## The volume per atom and density of crystals of three elements as calculated

The table below lists the volume per atom and density of 20 crystals of three elements, as I calculated them with PET-OMat-S in UPET 0.3.1. I did not calculate the mean atomic mass. It follows directly from the formula of each crystal.

| crystal | structure | volume per atom (Å³) | density (g/cm³) | mean atomic mass (u) |
|---|---|---|---|---|
| Mg2AsP7 | P1 | 20.35 | 2.777 | 34.04 |
| Al8As5P3 | Pm | 22.50 | 3.152 | 42.71 |
| MgSiO3 | R-3 | 9.07 | 3.675 | 20.08 |
| AlGa2Sb3 | Cm | 30.09 | 4.890 | 88.62 |
| ScNbSi2 | Pmc2_1 | 16.45 | 4.895 | 48.51 |
| CaMo6S8 | R-3 | 18.73 | 5.156 | 58.15 |
| Co3Ru2Si10 | I4/mmm | 13.79 | 5.295 | 43.99 |
| GeSn2Te3 | P-3m1 | 30.83 | 6.219 | 115.47 |
| Mn2FeSn | Heusler | 14.55 | 8.115 | 71.11 |
| TaMoO4 | P2_1/c | 11.36 | 8.308 | 56.82 |
| ZrHfO4 | P4/mmm | 11.02 | 8.381 | 55.62 |
| Co3InN | Pm-3m | 11.43 | 8.883 | 61.13 |
| Co2Ni3Cu3 | P-4m2 | 11.16 | 9.017 | 60.57 |
| TaVB2 | R-3m | 11.00 | 9.570 | 63.38 |
| CoAg2Sn | F-43m | 17.04 | 9.584 | 98.35 |
| InCuPd | P3m1 | 16.24 | 9.704 | 94.93 |
| TaGaSi | P3_212 | 15.74 | 9.805 | 92.92 |
| MnPtSb | P4/nmm | 20.58 | 10.001 | 123.93 |
| Co2NiIr | R-3m | 12.11 | 12.643 | 92.19 |
| CoNiPt2 | R3m | 13.56 | 15.548 | 126.95 |

The density of CoNiPt2, 15.548 g/cm³, is the highest in the table, and that of Mg2AsP7, 2.777 g/cm³, is the lowest. As a rule, the density and the mean atomic mass rise together in this table, though not in every case. I note ZrHfO4 and AlGa2Sb3 as one departure from the rule. The density of ZrHfO4 (8.381 g/cm³) is higher than that of AlGa2Sb3 (4.890 g/cm³), and still its mean atomic mass, 55.62 u, is lower than 88.62 u. The lower density of AlGa2Sb3 comes from the larger volume per atom: 30.09 Å³ for AlGa2Sb3 against 11.02 Å³ for ZrHfO4. This more than makes up for the heavier atoms of AlGa2Sb3. Compared with GeSn2Te3, TaVB2 is also out of line. Its density is higher (9.570 g/cm³ against 6.219 g/cm³), whereas its mean atomic mass is lower (63.38 u against 115.47 u). GeSn2Te3 is less dense than TaVB2 even though its atoms are heavier. The reason is that they take up more room, with a volume per atom of 30.83 Å³ against 11.00 Å³. A mean density of 12.403 g/cm³ is found for the 3 crystals that contain nickel, against 6.965 g/cm³ for the remaining ones.